### Calculated minimum direct gap and minimum optical phonon frequency of crystals that contain lutetium

Here is what I got for 9 crystals that contain lutetium. The table lists their minimum direct gap and minimum optical phonon frequency, all calculated with PBE in CP2K.

| crystal | structure | minimum direct gap (eV) | min. optical phonon at Γ (cm⁻¹) |
|---|---|---|---|
| LuClO | P4/nmm | 4.578 | 23.8 |
| LuYO3 | P3m1 | 4.095 | 117.1 |
| Lu3GaO6 | R3 | 3.651 | 110.2 |
| RbLuO2 | R-3m | 3.276 | 74.8 |
| La2LuAlO6 | Cm | 3.243 | -134.9 |
| Lu2Hf2O7 | Fd-3m | 3.088 | -38.7 |
| LuInO3 | R32 | 2.241 | 114.5 |
| LuAlP2 | P3m1 | 1.824 | 86.5 |
| LuTlO2 | R-3m | 1.354 | 29.8 |

Of all the entries, LuClO comes out with the largest minimum direct gap (4.578 eV), while the smallest minimum direct gap belongs to LuTlO2 (1.354 eV). In this set, the minimum direct gap and the minimum optical phonon frequency don't seem to be connected in any obvious way. Some frequencies in the table are negative. This is the usual way of writing imaginary frequencies, and their presence means the structure is not stable as given.